Crystals of space group Pnma: effective electron mass and minimum direct gap

For 9 crystals of space group Pnma, I calculated effective electron mass and minimum direct gap with PBE+D3(BJ) in CP2K, and the table collects them. Keep in mind that the mean atomic mass is simply worked out from the formula.

```
crystal   electron mass (mₑ)  mean atomic mass (u)  minimum direct gap (eV)
BiSBr                   0.38                 107.0                    1.895
K3LiGe4                 0.39                  51.8                    1.115
Li2HIO                  0.39                  31.6                    4.435
Rb3LiGe4                0.31                  69.2                    0.948
Li2HClO                 0.57                  13.3                    5.216
SrSnS3                  0.68                  60.5                    0.966
Sb2Se3                  0.16                  96.1                    0.804
P2S3                    0.33                  31.6                    0.835
P2Se3                   0.20                  59.8                    0.768
```

There is a tendency for effective electron mass and minimum direct gap to rise together: where the effective electron mass is larger, the minimum direct gap is usually larger too. Against the tendency, SrSnS3 and Li2HIO stand the other way round in minimum direct gap: SrSnS3 has the larger effective electron mass (0.68 mₑ vs. 0.39 mₑ), but a minimum direct gap of 0.966 eV, which is smaller than 4.435 eV. Of all entries, SrSnS3 shows the largest effective electron mass, 0.68 mₑ, and Sb2Se3 the smallest, 0.16 mₑ.